Listed here are 6 crystals of two elements with their volume per atom, formation energy, density of states near the Fermi level and band gap. I obtained every value from revPBE+D3(BJ) calculations run in CP2K.

```
crystal             volume per atom (Å³)  formation energy (eV/atom)  DOS within 0.2 eV of the Fermi level (states/eV per atom)  band gap (eV)
TeSe (zinc blende)                 36.56                       0.603                                                       0.98          0.000
LaTe (rock salt)                   32.54                      -1.619                                                       0.58          0.000
CaBi2 (Cmcm)                       29.35                      -0.648                                                       0.37          0.000
LaH2 (fluorite)                    14.49                      -0.628                                                       0.29          0.000
ZnAg (P4/mmm)                      14.90                      -0.062                                                       0.24          0.000
ZnAg (CsCl type)                   14.90                      -0.068                                                       0.23          0.000
```

The formation energy and the density of states near the Fermi level do not follow each other in any clear way here. I find the largest value of formation energy for TeSe, 0.603 eV/atom, and the smallest for LaTe, -1.619 eV/atom.